Calculated density of states near the Fermi level, distance to the site's neighbours, change in volume per atom and substitution energy of tin-doped crystals that contain silicon

For 7 tin-doped crystals that contain silicon, we calculated density of states near the Fermi level, distance to the site's neighbours, change in volume per atom and substitution energy with PBE in GPAW. The results are in the table.

```
crystal   crystal structure                      defect  DOS within 0.4 eV of the Fermi level (states/eV per atom)  mean distance to neighbours (Å)  change in volume (%)  substitution energy (eV)
WSiGe                  Cmcm  Sn-doped, cell of 36 atoms                                                       0.22                           2.7777                   1.8                      1.70
MoSiGe                 I4mm  Sn-doped, cell of 27 atoms                                                       0.20                           2.7557                   1.8                      1.02
Pt3SiGe                Cmcm  Sn-doped, cell of 30 atoms                                                       0.33                           2.7062                   1.3                      0.18
AlW2Si3                P4mm  Sn-doped, cell of 24 atoms                                                       0.34                           2.7727                   2.6                      1.67
Si3Ge3C2               P3m1  Sn-doped, cell of 32 atoms                                                       0.18                           2.4923                   1.6                      1.18
TaSiGe               P3_212  Sn-doped, cell of 27 atoms                                                       0.36                           2.8980                   3.1                      4.30
NiSi2              fluorite  Sn-doped, cell of 24 atoms                                                       0.30                           2.4848                   3.5                      1.22
```

In substitution energy, Sn-doped Pt3SiGe sits at the bottom with 0.18 eV. Sn-doped TaSiGe sits at the top with 4.30 eV. Crystals with a higher substitution energy mostly have a larger distance to the site's neighbours as well. Sn-doped NiSi2 is an exception. Its substitution energy is higher than that of Sn-doped MoSiGe (1.22 eV against 1.02 eV), but its distance to the site's neighbours is smaller (2.4848 Å against 2.7557 Å). Defect energies are for neutral defects, with atoms exchanged with the pure elements.